Calculated with r2SCAN+D3(BJ) in VASP, the band gap and effective hole mass of 9 sheets that contain indium are summarized in the following table.

| crystal | form | band gap (eV) | hole mass (mₑ) |
|---|---|---|---|
| GaInS3 | 2 layers | 2.501 | 1.615 |
| GaInSe2 | single layer | 2.021 | 3.509 |
| InSbS | 2 layers | 1.800 | 0.959 |
| In2Se3 | single layer | 1.685 | 0.447 |
| In6Se5S | 2 layers | 1.543 | 3.675 |
| GaInTeSe | 2 layers | 1.453 | 2.644 |
| GaIn3Te4 | 2 layers | 1.217 | 1.802 |
| GaInS2 | 4 layers | 1.103 | 4.883 |
| In4Te2SeS | 2 layers | 1.094 | 0.266 |

The band gap ranges from 1.094 eV for In4Te2SeS to 2.501 eV for GaInS3. Comparing the band gap with the effective hole mass across the table reveals no clear trend. Similar band gaps do not guarantee similar effective hole masses: GaInS2 and In4Te2SeS have band gaps of 1.103 eV and 1.094 eV but effective hole masses of 4.883 mₑ and 0.266 mₑ.